A table of films with (100) faces with their density of states near the Fermi level and work function

In the table, 8 films with (100) faces appear with their density of states near the Fermi level and work function. Each value was calculated with LDA in VASP 6.6.1. The calculations started from structures that had been relaxed with PBEsol.

```
crystal	crystal structure	film	DOS within 0.2 eV of the Fermi level (states/eV per atom)	work function (eV)
SrAg2As2(100)	P4/nmm	11.0 Å	0.26	4.3
NbSiAs(100)	P4/nmm	7.0 Å	0.61	4.7
LaNi2Ge2(100)	I4/mmm	6.2 Å	0.72	4.0
ScCo2Si2(100)	I4/mmm	3.7 Å	0.89	4.7
TaWMo(100)	Fmm2	7.9 Å	0.97	4.4
Th3HfNi4(100)	–	14 Å, Hf at the surface	1.03	3.5
Y3Au2(100)	P4/mbm	12.1 Å	1.15	3.7
RhRu(100)	C2	9.1 Å	1.25	5.1
```

Sorting the crystals by work function left their density of states near the Fermi level values in no recognisable order. At one end of the range stood RhRu(100), with a work function of 5.1 eV, the largest work function in the table. At the other end stood Th3HfNi4(100), with 3.5 eV.